# Electronic permittivity and band gap for a set of crystals that contain nitrogen

Calculations with PBE+D3(BJ)-ATM, carried out in the unnamed code, provide the electronic permittivity and band gap of the 7 crystals that contain nitrogen listed in the table below.

```
crystal,structure,electronic relative permittivity,band gap (eV)
AlN,wurtzite,4.5,4.19
BN,wurtzite,4.6,5.20
AlN,P6_3/mmc,4.7,3.42
GaN,wurtzite,5.9,1.83
GaN,zinc blende,6.0,1.65
GaN,P6_3/mmc,6.5,1.34
Y2InN3,P-3m1,9.0,1.33
```

Of the crystals in the table, Y2InN3 has the highest electronic permittivity (9.0) and AlN (wurtzite) the lowest (4.5). On the whole, the electronic permittivity is lower where the band gap is larger. Compared with AlN (wurtzite), BN has the larger band gap (5.20 eV against 4.19 eV) and nevertheless the higher electronic permittivity (4.6 against 4.5), contrary to the tendency. In band gap, GaN (P6_3/mmc) and Y2InN3 are almost equal, at 1.34 eV and 1.33 eV. In electronic permittivity, by contrast, they differ distinctly, at 6.5 and 9.0. The electronic permittivity does not vary monotonically along BN 4.6, AlN (wurtzite) 4.5, GaN (wurtzite) 5.9, although only one element descends a group in this series.